Reading a table of ionisation energy, electron affinity and minimum direct gap for films with (111) faces that contain fluorine

Each row of the table is one of 11 films with (111) faces that contain fluorine, and the columns give the ionisation energy, electron affinity and minimum direct gap. These values were obtained by calculation with HSE06@PBE in GPAW. The geometry of each crystal comes from an earlier relaxation with PBE, a separate method.

| crystal | crystal structure | film | ionisation energy (eV) | electron affinity (eV) | minimum direct gap (eV) |
|---|---|---|---|---|---|
| BaF2(111) | fluorite | 14.4 Å | 9.0 | 0.93 | 8.1 |
| Ca2ClF3(111) | – | 13 Å, Cl at the surface | 9.6 | 2.78 | 6.8 |
| Cd3Cl2F4(111) | – | 10 Å, Cl at the surface | 9.2 | 5.03 | 4.1 |
| CdF2(111) | fluorite | 15.8 Å | 10.0 | 4.93 | 5.3 |
| Ca2BrF3(111) | – | 13 Å, Br at the surface | 8.3 | 2.93 | 5.4 |
| Cd3Br2F4(111) | – | 10 Å, Br at the surface | 7.9 | 4.82 | 3.1 |
| SrF2(111) | fluorite | 13.5 Å | 9.5 | 1.14 | 8.4 |
| PbF2(111) | fluorite | 3.5 Å | 8.1 | 3.06 | 5.9 |
| Si4F(111) | – | 13 Å, H-capped, F at the surface | 6.9 | 5.45 | 2.2 |
| CaF2(111) | fluorite | 15.9 Å | 9.9 | 1.17 | 8.9 |
| Ca2HF3(111) | – | 13 Å, H at the surface | 6.8 | 1.13 | 6.4 |

For electron affinity, the table runs from 0.93 eV for BaF2(111) up to 5.45 eV for Si4F(111). A crystal with a larger minimum direct gap will, more often than not, have a smaller electron affinity. CaF2(111) and BaF2(111) run against this tendency. CaF2(111) has the larger minimum direct gap of the two (8.9 eV and 8.1 eV), while its electron affinity is larger (1.17 eV and 0.93 eV). The 3 crystals that contain cadmium have a mean electron affinity of 4.93 eV. For the others the mean is 2.32 eV.